The following table contains calculated elastic constant C12 and elastic constant C13 for 7 crystals of two elements. All calculations used optB86b-vdW and were run in VASP.

| crystal | structure | C12 (GPa) | C13 (GPa) |
|---|---|---|---|
| WTe2 | P6_3/mmc | 26.5 | 11.82 |
| NbIr | P4/mmm | 145.6 | 197.06 |
| CuIr | P4/mmm | 196.0 | 206.61 |
| MgO | wurtzite | 101.3 | 95.73 |
| ZnO | wurtzite | 118.1 | 103.52 |
| HfN | rock salt | 247.2 | 107.17 |
| WS2 | P6_3/mmc | 54.6 | 10.73 |

- The values of elastic constant C13 span the interval between 10.73 GPa, for WS2, and 206.61 GPa, for CuIr.
- Crystals with a higher elastic constant C12 generally also have a higher elastic constant C13, although the trend is not without exceptions.
- The trend does not hold for HfN and NbIr. The elastic constant C12 is higher for HfN (247.2 GPa) than for NbIr (145.6 GPa), but the elastic constant C13 of HfN, 107.17 GPa, is lower than the 197.06 GPa of NbIr.